For 14 crystals that contain indium, the table gives the longitudinal speed of sound, estimated Vickers hardness and mean nearest-neighbour distance. These values come from calculations with MACE-MPA-0, carried out in MACE.

| crystal | structure | longitudinal speed of sound (km/s) | estimated Vickers hardness (GPa) | mean nearest-neighbour distance (Å) |
|---|---|---|---|---|
| GaIn5AsN5 | Cm | 4.9 | 5.9 | 2.1455 |
| Al2In4B2SbAs7 | Amm2 | 4.2 | 3.4 | 2.3821 |
| Al2Ga3InP6 | P3m1 | 6.1 | 6.0 | 2.3946 |
| Al2Ga2InAs2P3 | Cm | 5.7 | 5.7 | 2.4192 |
| Ga6In2SbAsP6 | P1 | 5.1 | 5.3 | 2.4268 |
| AlIn2P3 | I-4m2 | 5.6 | 5.3 | 2.4928 |
| AlGa2In2Sb3As2 | Cm | 3.9 | 3.4 | 2.5894 |
| GaInSbAs | Pmm2 | 3.8 | 3.3 | 2.6219 |
| In3SbAsP | Pm | 3.8 | 3.0 | 2.6604 |
| Al3In2Sb4As | Imm2 | 4.1 | 3.4 | 2.6735 |
| GaIn3Sb2As2 | P3m1 | 3.7 | 3.0 | 2.6845 |
| Al2GaInSb4 | Pmm2 | 4.1 | 3.5 | 2.7065 |
| GaInSb2 | Pmn2_1 | 3.7 | 3.2 | 2.7253 |
| AlGaIn2Sb4 | Pmm2 | 3.8 | 3.1 | 2.7363 |

The longitudinal speed of sound and the estimated Vickers hardness tend to move together. A higher longitudinal speed of sound usually comes with a higher estimated Vickers hardness, but not in every case. The tendency does not always hold. For In3SbAsP the longitudinal speed of sound is 3.8 km/s, for GaInSb2 it is 3.7 km/s. The estimated Vickers hardness of In3SbAsP is 3.0 GPa, which is lower than the 3.2 GPa of GaInSb2. Another case runs against the tendency. AlIn2P3 has a higher longitudinal speed of sound than GaIn5AsN5, 5.6 km/s compared with 4.9 km/s, but its estimated Vickers hardness of 5.3 GPa is lower than the 5.9 GPa found for GaIn5AsN5. Calculations of this kind do not show whether all of these crystals can be made, and some of them exist only on paper.